Crystals that contain manganese: mean nearest-neighbour distance and net spin moment per atom

We calculated the mean nearest-neighbour distance and net spin moment per atom of 16 crystals that contain manganese with PBEsol, using VASP. The results are shown in the table below. The column with the mean atomic mass is different from the others, because it depends only on the formula and not on any calculation.

```
crystal       structure  mean atomic mass (u)  mean nearest-neighbour distance (Å)  net moment per atom (μB)
CaMgMnO4           I4mm                  26.2                               1.9198                     0.000
Ca2Ti2MnO8         C2/m                  27.6                               1.9566                     0.231
MgMnO2             C2/m                  27.8                               2.1189                     0.000
MgMn3C            Pm-3m                  40.2                               2.0806                     1.090
MnFe7B4            Cmm2                  40.8                               2.1111                     0.981
KMnP             P4/nmm                  41.7                               2.6163                     0.000
ScMn2S3            Immm                  41.8                               2.5306                     1.471
MnInF3              R3m                  45.4                               2.2018                     1.000
Mn8Cr            I4/mmm                  54.6                               2.3793                     0.559
MnFe2              Cmme                  55.5                               2.3886                     1.678
Y4MnFe3Si4        P-4m2                  57.5                               2.5181                     0.190
MnFeNi9Pt          Amm2                  69.5                               2.4562                     0.966
Mn3Pt             P-4m2                  90.0                               2.5724                     0.000
MnTe        zinc blende                  91.3                               2.7041                     2.436
MnSn2            P4/mmm                  97.5                               2.7642                     1.006
MnCoPdPt5          Pmm2                 149.5                               2.6729                     0.804
```

Of all the crystals in the table, MnSn2 has the largest mean nearest-neighbour distance, at 2.7642 Å, and CaMgMnO4 has the smallest mean nearest-neighbour distance, at 1.9198 Å. Comparing any two crystals in the table, the one with the larger mean nearest-neighbour distance will usually have the higher mean atomic mass too. This is a general pattern rather than a rule without exceptions. One exception is given by KMnP and MnFe2, with values of mean nearest-neighbour distance of 2.6163 Å and 2.3886 Å and values of mean atomic mass of 41.7 u and 55.5 u. Here the crystal with the larger mean nearest-neighbour distance, KMnP, has the lower mean atomic mass. For MnTe the mean nearest-neighbour distance is 2.7041 Å, and for MnCoPdPt5 it is 2.6729 Å, which is very close. The mean atomic mass of the two is not close at all: 91.3 u compared with 149.5 u.